# Calculated maximum atomic spin moment and volume per atom for a set of crystals of space group Ibam that contain silicon

Here are the calculated maximum atomic spin moment and volume per atom for 16 crystals of space group Ibam that contain silicon, obtained with PBE in VASP.

| crystal | max. spin moment of an atom (μB) | volume per atom (Å³) |
|---|---|---|
| Cr3Fe2Si3 | 1.35 | 11.51 |
| V2Cr4Si5 | 0.51 | 12.30 |
| Ti2Cr4Si5 | 0.00 | 12.74 |
| Hf2Mn4Si5 | 1.87 | 13.49 |
| V6Ga2Si3 | 0.00 | 13.63 |
| Zr2Mn4Si5 | 1.97 | 13.76 |
| Zr2Cr4Si5 | 0.00 | 13.77 |
| Zr2Ni4Si4Ge | 0.00 | 14.00 |
| Ti4Co2Si2Ge3 | 0.00 | 14.22 |
| Lu2Co3Si5 | 0.24 | 14.41 |
| Nb4Mn2Si5 | 2.08 | 14.52 |
| Nb2Co2Mo3Si | 0.00 | 14.66 |
| Ti4Mn2Si2Ge3 | 3.00 | 15.54 |
| Y2Ni3Si2Ge3 | 0.00 | 15.98 |
| La2V3SiGe4 | 1.06 | 19.36 |
| Rb2NaFeSi2 | 0.00 | 35.23 |

The volume per atom ranges from 11.51 Å³ for Cr3Fe2Si3 to 35.23 Å³ for Rb2NaFeSi2. Across these crystals, the volume per atom says little about the maximum atomic spin moment. For Hf2Mn4Si5 and V6Ga2Si3, the volume per atom hardly differs (13.49 Å³, 13.63 Å³), while the maximum atomic spin moment does (1.87 μB, 0.00 μB).

PBE usually overestimates volumes slightly, and the densities are correspondingly slightly too low.